# Films with (001) faces that contain oxygen: calculated ionisation energy and band gap

The table below lists the ionisation energy and band gap of 12 films with (001) faces that contain oxygen, calculated with HSE06 in VASP. Before these calculations, all structures were relaxed using PBEsol.

| crystal | crystal structure | film | ionisation energy (eV) | band gap (eV) |
|---|---|---|---|---|
| HfWO4(001) | P2_1 | 10.3 Å | 2.770 | 0.20 |
| ZrHfO4(001) | P2_1 | 10.5 Å | 4.737 | 3.32 |
| ZrSO(001) | P2_13 | 11.4 Å | 5.338 | 2.95 |
| Sb2O3(001) | Pccn | 10.8 Å | 6.019 | 2.89 |
| MnWO4(001) | P2/c | 10.0 Å | 6.689 | 2.66 |
| LiGaO2(001) | I4_1/amd | 6.4 Å | 6.765 | 2.99 |
| TeO2(001) | P4_32_12 | 11.2 Å | 6.819 | 4.21 |
| LiAlO2(001) | P4_12_12 | 14.1 Å | 7.515 | 5.54 |
| NbInO4(001) | P2/c | 10.3 Å | 7.821 | 4.24 |
| HfO2(001) | Pbca | 15.1 Å | 8.230 | 4.85 |
| TiGeO4(001) | P2_1/c | 4.9 Å | 8.274 | 4.21 |
| Ta2O5(001) | C2/c | 5.4 Å | 8.530 | 4.01 |

As a general tendency, a higher ionisation energy goes with a larger band gap in this table. Against the tendency, Ta2O5(001) shows a higher ionisation energy than LiAlO2(001) (8.530 eV vs. 7.515 eV), while its band gap is smaller (4.01 eV vs. 5.54 eV). Band gap ranges from 0.20 eV for HfWO4(001) up to 5.54 eV for LiAlO2(001).